## Table of crystals of four elements with minimum direct gaps

For 12 crystals of four elements I calculated the minimum direct gaps with PBE+D2, using Quantum ESPRESSO 7.5, and collected the results in the table below. The crystal structures were relaxed beforehand with PBE, not with the method used for these values. The mean atomic mass is listed for reference. It is fixed by the composition, not computed.

```
crystal             minimum direct gap (eV)  mean atomic mass (u)
AlGa3In4N8 (P-4)                       0.52                    50
Al3SbAsP (P3m1)                        0.56                    51
NaLiNb2Se6 (R3)                        0.72                    69
YSc3Al2N6 (Cm)                         0.75                    30
YAl2In3N6 (Cm)                         0.91                    48
YSc2GaN4 (R3m)                         1.51                    38
Y4AlGa3N8 (P-4)                        1.98                    44
YAl2Ga3N6 (Cm)                         2.18                    36
Ca2ZrTiO6 (P4/mmm)                     2.50                    32
NaLiNb2O6 (R3)                         3.29                    31
KLiNb2O6 (R3)                          4.04                    33
Zr2SiGeO8 (I-4)                        4.15                    34
```

Of all the entries, AlGa3In4N8 has the smallest minimum direct gap (0.52 eV), while Zr2SiGeO8 has the largest (4.15 eV). On the whole, minimum direct gap and mean atomic mass move in opposite directions here. Where the minimum direct gap is larger, the mean atomic mass is usually lower.

For YAl2Ga3N6 and YSc3Al2N6, the minimum direct gap is 2.18 eV and 0.75 eV, and the mean atomic mass is 36 u and 30 u. Here the crystal with the larger minimum direct gap has the higher mean atomic mass, against the tendency. The 4 crystals that contain oxygen have a mean minimum direct gap of 3.50 eV, and the rest have a mean of 1.14 eV.